For 7 crystals that contain boron, the densities of states near the Fermi level were obtained from PBE calculations in CP2K 2026.2 and are collected in the following table. Prior to these calculations, all structures were relaxed at the PBEsol level. The mean atomic mass is included for reference and is derived from the chemical formula rather than from the calculations.

| crystal | mean atomic mass (u) | DOS within 0.2 eV of the Fermi level (states/eV per atom) |
|---|---|---|
| RhB (NiAs type) | 57 | 0.13 |
| Ni2B (I4/mcm) | 43 | 0.61 |
| MnCoB2 (Pmn2_1) | 34 | 0.46 |
| MnCoB2P2 (Pm) | 33 | 0.55 |
| FeB4 (Pnnm) | 20 | 0.31 |
| CrFeB8 (P2/m) | 19 | 0.18 |
| MnCrB8 (P2/m) | 19 | 0.15 |

No consistent trend linking the mean atomic mass to the density of states near the Fermi level can be identified from the values listed. The density of states near the Fermi level ranges from 0.13 states/eV per atom for RhB to 0.61 states/eV per atom for Ni2B.